**Crystals of space group P-4m2: elastic constant C11 and maximum zone-centre phonon frequency without LO shift**

This table gives calculated values of the elastic constant C11 and maximum zone-centre phonon frequency without LO shift for 13 crystals of space group P-4m2. The calculations were carried out with LDA in SIESTA 5.4.2.

```
crystal     C11 (GPa)  max. phonon at Γ, no LO shift (cm⁻¹)
Mg2PbP2          90.7                                   269
Ge3Pb            97.0                                   248
FeCoTe2         103.0                                   309
Na2MgZnAs2      103.9                                   322
Al2SbAs         118.4                                   364
LiAgPbN2        148.5                                   468
InBP2           184.7                                   651
Pd2NCl          201.4                                   741
YGaN2           229.2                                   614
GaBP2           244.0                                   691
GePbC2          280.2                                   642
CdCuO2          290.7                                   603
MoSiC2          340.6                                   736
```

In general, the elastic constant C11 is higher where the maximum zone-centre phonon frequency without LO shift is higher, with some exceptions. A case that does not fit is that of Pd2NCl and CdCuO2. The maximum zone-centre phonon frequency without LO shift is 741 cm⁻¹ for Pd2NCl and 603 cm⁻¹ for CdCuO2, and the elastic constant C11 is 201.4 GPa and 290.7 GPa, so the crystal with the higher maximum zone-centre phonon frequency without LO shift here has the lower elastic constant C11. A similar maximum zone-centre phonon frequency without LO shift does not guarantee a similar elastic constant C11. For Pd2NCl the two values are 741 cm⁻¹ and 201.4 GPa, and for MoSiC2 they are 736 cm⁻¹ and 340.6 GPa.